# Table of maximum atomic spin moment and band gap on the k-point mesh for crystals that contain oxygen

The table lists the maximum atomic spin moment and band gap on the k-point mesh of 8 crystals that contain oxygen, calculated with PBE+U in VASP. Gaps under 0.1 eV are given as zero.

```
crystal,structure,max. spin moment of an atom (μB),gap on the k-point mesh (eV)
Sr5Cr5O14,P-3m1,2.85,0.0
CrNi4Ag5O10,P-1,3.04,0.0
Cr2In2Tl2O7,P-3m1,1.78,0.0
Mn4Bi2O9,Pbam,4.23,0.0
Nb2V2Zn2O9,P-3c1,2.58,0.8
Na2Mn3SbO8,P31c,3.90,1.4
Ti3FeBi5O15,Cm,4.33,1.6
NbInCo2O6,P1,2.71,2.1
```

Values of maximum atomic spin moment range from 1.78 μB for Cr2In2Tl2O7 to 4.33 μB for Ti3FeBi5O15. Knowing the band gap on the k-point mesh of a crystal here says little about its maximum atomic spin moment. Averaged over the 3 crystals that contain chromium, the maximum atomic spin moment is 2.56 μB, against 3.55 μB for the rest.